Calculated c-axis product of resistivity and mean free path and basal-plane Drude plasma energy for crystals of the WC type

For 7 crystals of the WC type, the c-axis product of resistivity and mean free path and basal-plane Drude plasma energy were calculated with PBEsol, using FLEUR. The results are collected in the table that follows. All structures entered the calculations already relaxed, the relaxation having been done with PBE.

| crystal | c-axis product of resistivity and mean free path (×10⁻¹⁶ Ω m²) | basal-plane Drude plasma energy (eV) |
|---|---|---|
| LiIr | 864.940 | 8.53 |
| IrRu | 4.884 | 7.96 |
| LiPt | 32.060 | 7.87 |
| RuRe | 5.104 | 7.21 |
| AlAg | 11.850 | 6.89 |
| AlCu | 12.437 | 6.29 |
| NbN | 78.789 | 1.66 |

The highest basal-plane Drude plasma energy in the table belongs to LiIr (8.53 eV), the lowest to NbN (1.66 eV). The c-axis product of resistivity and mean free path does not appear to follow the basal-plane Drude plasma energy in any recognisable way here.